### Debye temperature and formation energy of crystals of space group R3c

The Debye temperature and formation energy of 10 crystals of space group R3c are tabulated below. I obtained them from calculations with SevenNet-0, carried out in SevenNet.

```
crystal  elastic Debye temperature (K)  formation energy (eV/atom)
ScAlO3                           750.8                     -3.2780
MgTiO3                           626.5                     -2.9747
AlInO3                           558.5                     -2.2545
ZrZnO3                           478.0                     -2.5297
ScInO3                           475.3                     -2.5556
YGaO3                            475.2                     -2.6954
HfZnO3                           433.3                     -2.6721
CdSnO3                           420.9                     -1.4463
NaBiO3                           367.7                     -1.1399
Ag3AsO3                          221.1                     -0.5568
```

I find the highest Debye temperature for ScAlO3, 750.8 K, and the lowest Debye temperature for Ag3AsO3, 221.1 K. Formation energy and Debye temperature broadly move in opposite directions. Most crystals with a higher formation energy have a lower Debye temperature. I find that AlInO3 and YGaO3 break the tendency. AlInO3 has the higher formation energy (-2.2545 eV/atom to -2.6954 eV/atom), while its Debye temperature, 558.5 K, is higher than that of YGaO3, 475.2 K.